Computed gap between filled and empty levels and maximum atomic spin moment for point defects in crystals that contain lithium

We calculate the gap between filled and empty levels and maximum atomic spin moment of 6 point defects in crystals that contain lithium with TASK, using VASP 6.6.1, and collect the results in the table below. A relaxation with r2SCAN provides the crystal structures used here.

```
crystal     crystal structure                       defect  gap between filled and empty levels (eV)  max. spin moment of an atom (μB)
LiNbO2               P6_3/mmc    B-doped, cell of 32 atoms                                       0.0                              0.26
Li3TaO4                 I-43m   Mg-doped, cell of 32 atoms                                       0.4                              0.38
LiTaO3                    R3c   Se-doped, cell of 40 atoms                                       0.0                              0.51
Li3AlGa2O6               C2/m   Ni-doped, cell of 48 atoms                                       1.0                              0.96
Li6PBrO5                F-43m  P vacancy, cell of 51 atoms                                       0.0                              1.08
LiO                  P6_3/mmc   Fe-doped, cell of 72 atoms                                       0.1                              3.81
```

The gap between filled and empty levels and the maximum atomic spin moment show no clear relation in this table.